**Comparison of density, band gap, maximum atomic spin moment and formation energy across crystals of space group I-4m2 that contain oxygen**

The values of density, band gap, maximum atomic spin moment and formation energy shown here for 13 crystals of space group I-4m2 that contain oxygen come from PBE calculations carried out in the unnamed plane-wave code.

```
crystal,density (g/cm³),band gap (eV),max. spin moment of an atom (μB),formation energy (eV/atom)
GdV2BiO8,5.72,2.86,6.84,-2.4971
NbFeO4,4.69,0.81,3.56,-2.0488
LaGdV2O8,4.93,2.97,6.84,-3.0301
GdYV2O8,4.76,2.90,6.82,-3.0325
TaFeO4,6.61,1.10,3.57,-2.1654
GdErV2O8,5.57,0.00,6.82,-2.9442
FeSbO4,5.22,1.45,3.60,-1.2694
VFeO4,4.26,0.00,3.27,-1.7814
TiTaO4,6.39,0.00,0.52,-2.8382
TiNbO4,4.51,0.00,0.36,-2.7662
ErAgSO,7.45,0.00,2.77,-1.4334
TiVO4,3.98,0.00,0.79,-2.6583
NbRuO4,5.64,0.00,0.43,-1.7334
```

In VFeO4 3.27 μB, NbFeO4 3.56 μB, TaFeO4 3.57 μB, where only one element moves down its group of the periodic table, the maximum atomic spin moment goes up each time. Crystals with a larger band gap mostly show a larger maximum atomic spin moment as well, with some exceptions. This does not hold for NbFeO4 and GdErV2O8. The band gap of NbFeO4 is larger (0.81 eV against 0.00 eV), but its maximum atomic spin moment of 3.56 μB is smaller than the 6.82 μB of GdErV2O8. Of the crystals in the table, 4 contain gadolinium. Their mean maximum atomic spin moment is 6.83 μB, while that of the others is 2.10 μB.